### Results on minimum direct gaps for crystals that contain boron

So far, 6 crystals that contain boron have been calculated with TPSS in VASP 6.6.1, and their minimum direct gaps are listed in the table. The crystal structures used here had been relaxed beforehand with PBE+D3(BJ). Only the mean atomic mass does not come from the calculations, since it follows directly from the formula.

```
crystal  structure  mean atomic mass (u)  minimum direct gap (eV)
GaB3PN3       P3m1                  21.9                     0.85
AlBP2        P-6m2                  24.9                     1.03
GaB3PN3       Pmm2                  21.9                     1.59
AlB3PN3       P3m1                  16.6                     1.69
AlB7N8        Pmm2                  13.4                     2.87
AlBN2        P-6m2                  16.5                     3.17
```

With some exceptions, the crystals whose mean atomic mass is higher show a smaller minimum direct gap. For AlBP2 and GaB3PN3 (P3m1), things go the other way: AlBP2 leads in mean atomic mass with 24.9 u against 21.9 u, but its minimum direct gap is larger, at 1.03 eV compared with 0.85 eV. Ranked by minimum direct gap, AlBN2 stands at the top with 3.17 eV and GaB3PN3 (P3m1) at the bottom with 0.85 eV.